The table lists the change in volume per atom and distance to the site's neighbours of 14 point defects in crystals that contain silicon, calculated with PBEsol in the unnamed plane-wave code.

```
crystal     crystal structure                                           defect  change in volume (%)  mean distance to neighbours (Å)
Si3Ge2C                    Cm                                         12.5% As                   0.3                             2.39
Si5Ge7                     C2                                         6.67% Ga                   0.4                             2.41
Cr3Si                   Pm-3n                       Cu-doped, cell of 32 atoms                   0.4                             2.61
PdPtSi2                P2_1/m  12.5% Ge, −3% biaxial strain in the (010) plane                   0.9                             2.63
MoSi2                  I4/mmm                       Ta-doped, cell of 27 atoms                   0.9                             2.63
Cu2HgSiTe4              I-42m                       Br-doped, cell of 32 atoms                   1.0                             2.87
Co3PdSi4                   R3                                         12.5% Ga                   1.3                             2.62
PtSi                     Pnma                       Cd-doped, cell of 32 atoms                   1.3                             2.74
In2Si2O7                 C2/m                        H-doped, cell of 44 atoms                   1.5                             1.53
TiSiC2                   P3m1                       As-doped, cell of 48 atoms                   2.5                             2.30
SmMn2Si2               I4/mmm    25% Mo, −3% biaxial strain in the (001) plane                   2.6                             2.46
SiGe3                   P-4m2                       Bi-doped, cell of 32 atoms                   3.4                             2.72
Ca2SiO4                I4/mmm                       Se-doped, cell of 35 atoms                   8.4                             2.31
CoSi2                fluorite                                           25% Cd                  12.6                             2.51
```

The change in volume per atom is largest for CoSi2 with 25% Cd and smallest for Si3Ge2C with 12.5% As, at 12.6 % and 0.3 % respectively. No trend linking distance to the site's neighbours to change in volume per atom is evident in the data.